## Crystals that contain hafnium: elastic constant C11 and transverse speed of sound

Calculations with MACE-MPA-0 in MACE gave the elastic constant C11 and transverse speed of sound of 20 crystals that contain hafnium. The table below shows the results.

| crystal | structure | C11 (GPa) | transverse speed of sound (km/s) |
|---|---|---|---|
| Hf2NbC2N | P3m1 | 505 | 3.92 |
| Hf2TiC2N | P-3m1 | 498 | 4.13 |
| Hf2VN3 | P-3m1 | 422 | 3.27 |
| Zr3Hf2N5 | I4/mmm | 421 | 3.61 |
| ZrHfVN3 | I4mm | 415 | 3.52 |
| HfVO4 | R-3m | 391 | 3.33 |
| HfTiCrN3 | I4mm | 378 | 3.37 |
| HfCr5CN5 | P3m1 | 364 | 3.87 |
| HfWN | P3m1 | 330 | 1.93 |
| SrHf2PbO6 | Fm-3m | 326 | 3.26 |
| HfWN2 | P-6m2 | 317 | 2.51 |
| LiYHf2O6 | P4/mmm | 314 | 3.15 |
| HfTiC | R3m | 296 | 2.65 |
| Mg2HfTiO6 | R3 | 295 | 3.79 |
| HfAl2PbO6 | P4/mmm | 287 | 3.48 |
| HfZnO3 | R-3 | 268 | 1.74 |
| Hf4Ni7Ge6 | Im-3m | 266 | 2.76 |
| ZrHfB2 | P4/mmm | 260 | 3.12 |
| HfPtGe | half-Heusler | 206 | 2.04 |
| HfCu | CsCl type | 154 | 1.97 |

Of the crystals in the table, Hf2NbC2N has the highest elastic constant C11, at 505 GPa. HfCu has the lowest, at 154 GPa. Most crystals with a higher transverse speed of sound also show a higher elastic constant C11.

Mg2HfTiO6 and Hf2VN3 are an exception. Mg2HfTiO6 has the higher transverse speed of sound (3.79 km/s against 3.27 km/s). Yet its elastic constant C11 is lower, at 295 GPa against 422 GPa. Hf2NbC2N and HfCr5CN5 show how the elastic constant C11 can differ at a similar transverse speed of sound. The transverse speed of sound is 3.92 km/s and 3.87 km/s. The elastic constant C11 is 505 GPa and 364 GPa. The table holds 9 crystals that contain nitrogen. The mean elastic constant C11 is 406 GPa for these and 278 GPa for the rest.